### Results for crystals of two elements: Young's modulus and elastic constant C11

Listed below are 8 crystals of two elements with their Young's modulus and elastic constant C11, as obtained from AM05 calculations in SIESTA.

```
crystal     structure  Young's modulus (GPa)  C11 (GPa)
CsI         CsCl type                  18.10      24.43
CsBr        CsCl type                  21.58      30.81
CsCl        CsCl type                  24.12      37.01
SrTl        CsCl type                  45.27      42.52
Mg2Pb    antifluorite                  61.10      68.80
Mg2Si    antifluorite                 109.85     121.97
La2O3           P-3m1                 130.87     217.00
RuSi            P2_13                 305.42     357.46
```

Among the listed crystals, the Young's modulus of RuSi is highest and that of CsI is lowest, with 305.42 GPa and 18.10 GPa respectively. When sorted by Young's modulus, the crystals appear in exactly the same order as when sorted by elastic constant C11, without exception.

The series CsCl 24.12 GPa, CsBr 21.58 GPa, CsI 18.10 GPa differs only in one element, taken from successive periods of the same group. The Young's modulus becomes smaller at every step. The average Young's modulus differs between the 3 crystals that contain caesium (21.27 GPa) and the rest of the table (130.50 GPa).